# Worked example: density of states near the Fermi level, substitution energy, change in volume per atom and distance to the site's neighbours of zinc-doped crystals

Here we look at 10 zinc-doped crystals. Their density of states near the Fermi level, substitution energy, change in volume per atom and distance to the site's neighbours were calculated with r2SCAN, using VASP 6.6.1, and are collected in the table.

| crystal | crystal structure | defect | DOS within 0.4 eV of the Fermi level (states/eV per atom) | substitution energy (eV) | change in volume (%) | mean distance to neighbours (Å) |
|---|---|---|---|---|---|---|
| Al7CuRu8 | I4/mmm | Zn-doped, cell of 32 atoms | 0.82 | 1.80 | 0.076 | 2.5853 |
| Co3NiSi8 | Pm-3m | Zn-doped, cell of 24 atoms | 0.33 | 1.14 | 1.057 | 2.3804 |
| Ti3Au | Pm-3n | Zn-doped, cell of 32 atoms | 1.00 | 1.05 | -0.282 | 2.8409 |
| CoNiSi4 | R-3m | Zn-doped, cell of 24 atoms | 0.25 | 0.97 | 1.049 | 2.5453 |
| AlB2 | P6/mmm | Zn-doped, cell of 24 atoms | 0.12 | 0.77 | 0.669 | 2.3992 |
| AgInTe2 | R-3m | Zn-doped, cell of 28 atoms | 0.45 | 0.69 | -1.631 | 2.9101 |
| BaMg2Tl | Heusler | Zn-doped, cell of 32 atoms | 0.37 | 0.56 | -1.032 | 3.2068 |
| MgCu4Sn | F-43m | Zn-doped, cell of 24 atoms | 0.32 | 0.50 | -1.408 | 2.8742 |
| SrAl2Si2 | P-3m1 | Zn-doped, cell of 30 atoms | 0.14 | 0.49 | -0.156 | 2.5473 |
| NaCu2 | cubic Laves | Zn-doped, cell of 24 atoms | 0.28 | -0.36 | 0.880 | 2.5465 |

If we order the crystals by change in volume per atom, the distance to the site's neighbours mostly falls along the list. Not every pair follows this. Although Zn-doped Al7CuRu8 has a larger change in volume per atom than Zn-doped SrAl2Si2 (0.076 % against -0.156 %), its distance to the site's neighbours is larger (2.5853 Å against 2.5473 Å). The 3 crystals that contain silicon have a mean distance to the site's neighbours of 2.4910 Å. The others have a mean of 2.7661 Å.

The defects are neutral, and their energies are for atoms exchanged with the pure elements.